This table lists 11 crystals that contain zinc together with their longitudinal speed of sound and shear modulus, each computed with PBEsol as implemented in GPAW.

```
crystal        structure  longitudinal speed of sound (km/s)  shear modulus (GPa)
MgZn3Se2S2          Cmm2                               4.862                   26
Zn2CdTe2Se          P3m1                               3.655                   20
ZnSiBiSb      I2_12_12_1                               3.697                   26
ZnTe              P6_422                               3.829                   29
ZnSiS3                Cc                               4.776                   25
MgZnSn      half-Heusler                               4.086                   26
Zn3HgTe4           P-43m                               3.459                   21
Mg3ZnS4            Pm-3m                               6.905                   54
ZnWSe4              P2/c                               3.370                   17
ZnCdSn2O6             R3                               6.209                   75
ZnSnSb2            I-42d                               3.732                   24
```

ZnCdSn2O6 shows the highest shear modulus of the set (75 GPa). At the other end lies ZnWSe4, with 17 GPa. A higher longitudinal speed of sound is, for the most part, accompanied by a higher shear modulus. Comparing MgZn3Se2S2 with ZnTe illustrates a departure from the trend. With a longitudinal speed of sound of 4.862 km/s against 3.829 km/s, MgZn3Se2S2 might be expected to follow the pattern, yet its shear modulus of 26 GPa is lower than the 29 GPa found for ZnTe. Another deviation concerns ZnSiS3 and ZnSiBiSb. Although the longitudinal speed of sound of ZnSiS3 is higher (4.776 km/s versus 3.697 km/s), its shear modulus is lower (25 GPa versus 26 GPa).